Computed values of work function and density of states near the Fermi level for films with (001) faces

The table below lists the work function and density of states near the Fermi level of 14 films with (001) faces, as I calculated them with PBE in VASP. For the structures I relied on a prior relaxation with PBEsol.

```
crystal          crystal structure                     film  work function (eV)  DOS within 0.2 eV of the Fermi level (states/eV per atom)
CoRh(001)                        –   8 Å, Co at the surface                4.77                                                        1.4
Co2PtRh(001)                     –   9 Å, Rh at the surface                4.88                                                        1.2
Fe(001)                          –  13 Å, Fe at the surface                3.91                                                        1.2
FeCo3(001)                       –  14 Å, Fe at the surface                4.72                                                        1.2
Ta2Fe7(001)                      –  13 Å, Ta at the surface                4.84                                                        1.0
TaFe2MoSi4(001)                  –   9 Å, Ta at the surface                3.53                                                        0.7
WC(001)                       Cmcm                    7.4 Å                4.54                                                        0.6
In(001)                          –  11 Å, In at the surface                4.00                                                        0.5
CoNiSi2(001)                  P2_1                   13.3 Å                4.75                                                        0.5
TiN(001)                 rock salt                   10.5 Å                2.87                                                        0.4
Ge3Sn4(001)                   C2/m                    6.1 Å                3.98                                                        0.4
PdSi(001)                     Pnma                   18.3 Å                4.58                                                        0.3
AlAu2(001)                  I4/mmm                   17.5 Å                4.84                                                        0.3
HfTi2C3(001)                     –  13 Å, Hf at the surface                4.02                                                        0.2
```

In these data the density of states near the Fermi level shows no clear dependence on the work function. Averaged over the 4 crystals that contain cobalt, the work function is 4.78 eV. For the rest it is 4.11 eV.